### Calculated outward shift of the neighbours and gap between filled and empty levels for chlorine vacancies

The table lists outward shift of the neighbours and gap between filled and empty levels for 11 chlorine vacancies, all calculated with PBE+D3(BJ) in VASP.

| crystal | crystal structure | defect | mean outward shift of neighbours (Å) | gap between filled and empty levels (eV) |
|---|---|---|---|---|
| WMoP2Cl2 | P3m1 | Cl vacancy (next to 3 W), +2.25% biaxial strain in the (0001) plane, cell of 23 atoms | 0.0 | 0.000 |
| HfNCl | R-3m | Cl vacancy, cell of 23 atoms | 0.0 | 0.000 |
| ZrNCl | R-3m | Cl vacancy, cell of 23 atoms | 0.0 | 0.000 |
| BiSCl | Pnma | Cl vacancy, cell of 23 atoms | -0.1 | 0.000 |
| ZrPCl | P3m1 | Cl vacancy, +0.8% biaxial strain in the (0001) plane, cell of 26 atoms | 0.1 | 0.000 |
| Mg2BrCl3 | P3m1 | Cl vacancy (site 3 of 3), cell of 23 atoms | 0.0 | 0.346 |
| ZrCl4 | P2/c | Cl vacancy (2-fold site), cell of 29 atoms | 0.3 | 0.358 |
| NbS2Cl2 | C2/m | Cl vacancy, cell of 29 atoms | 0.1 | 0.484 |
| HfCl4 | P2/c | Cl vacancy (1-fold site), cell of 29 atoms | 0.7 | 0.633 |
| MgCl2 | R-3m | Cl vacancy, cell of 35 atoms | -0.1 | 1.014 |
| AlCl3 | C2/m | Cl vacancy (site 1 of 2), −1.5% biaxial strain in the (001) plane, cell of 31 atoms | 0.0 | 1.148 |

In this table the outward shift of the neighbours and the gap between filled and empty levels show no clear relation.